### Table of density of states near the Fermi level, density and volume per atom for crystals that contain tungsten

For 9 crystals that contain tungsten I calculated the density of states near the Fermi level, density and volume per atom with LDA, running the calculations in SIESTA. The table lists the results. I expect the volumes from LDA to be slightly below measured values, and the densities therefore slightly above.

```
crystal	DOS within 0.2 eV of the Fermi level (states/eV per atom)	density (g/cm³)	volume per atom (Å³)
HfW2N (Cmmm)	0.685	16.557	14.05
WMo3N4 (P-6m2)	0.353	11.234	9.75
W3Mo2 (Fmmm)	0.535	16.085	15.35
Ru3W3P2 (Pm)	0.701	13.628	13.96
TiWC2 (R-3m)	0.301	10.738	9.89
WGeSe4 (P2/m)	0.372	7.317	21.65
PtW3 (Cu3Au type)	0.727	20.477	15.14
TaRu2W (Pmmm)	1.022	15.921	14.78
WS3 (Cmcm)	0.361	4.619	25.17
```

- In this table TaRu2W reaches the highest density of states near the Fermi level, 1.022 states/eV per atom, while TiWC2 has the lowest density of states near the Fermi level, 0.301 states/eV per atom.
- I see a tendency for crystals with a higher density of states near the Fermi level to have a higher density too, with some exceptions.
- Against this tendency, the density of Ru3W3P2 (13.628 g/cm³) is lower than that of W3Mo2 (16.085 g/cm³), although Ru3W3P2 has a higher density of states near the Fermi level (0.701 states/eV per atom against 0.535 states/eV per atom).